### Comparing density of states near the Fermi level and work function across films with (001) faces

The table lists the density of states near the Fermi level and work function of 7 films with (001) faces. We calculate all values with PBEsol in GPAW. For the geometry, we rely on a prior relaxation with LDA.

| crystal | crystal structure | film | DOS within 0.2 eV of the Fermi level (states/eV per atom) | work function (eV) |
|---|---|---|---|---|
| VO2(001) | P4_2/mnm | 6.8 Å | 0.627 | 4.476 |
| ScSb(001) | rock salt | 11.5 Å | 0.196 | 4.330 |
| Nb2W3Mo2(001) | C2/m | 14.0 Å | 0.706 | 4.103 |
| HfC(001) | rock salt | 9.2 Å | 0.158 | 3.985 |
| TiSiGe(001) | C2/c | 10.7 Å | 0.618 | 3.939 |
| CuS(001) | Cmcm | 21.1 Å | 0.223 | 3.759 |
| ZrS(001) | P4/nmm | 5.4 Å | 0.626 | 3.307 |

Of all the crystals here, Nb2W3Mo2(001) shows the highest density of states near the Fermi level, at 0.706 states/eV per atom, while HfC(001) shows the lowest density of states near the Fermi level, at 0.158 states/eV per atom. Sorting the crystals by work function does not bring the density of states near the Fermi level into any clear order. The work function is almost the same for HfC(001) (3.985 eV) and TiSiGe(001) (3.939 eV). Their densities of states near the Fermi level, 0.158 states/eV per atom and 0.618 states/eV per atom, are clearly different.